# Lattice parameter a and minimum direct gap for a set of crystals of space group P-43m that contain tellurium

For 6 crystals of space group P-43m that contain tellurium, the lattice parameter a and minimum direct gap given below were obtained from PBE calculations carried out in CP2K 2026.2.

| crystal | a (Å) | minimum direct gap (eV) |
|---|---|---|
| Zn3CdTe4 | 6.31 | 0.834 |
| ZnCd3Te4 | 6.54 | 0.676 |
| SrLi3AlTe4 | 6.57 | 1.194 |
| SrLi3GaTe4 | 6.59 | 0.493 |
| SrLi3ScTe4 | 6.74 | 1.911 |
| SrLi3InTe4 | 6.75 | 0.759 |

The lattice parameter a shows no systematic dependence on the minimum direct gap for these crystals.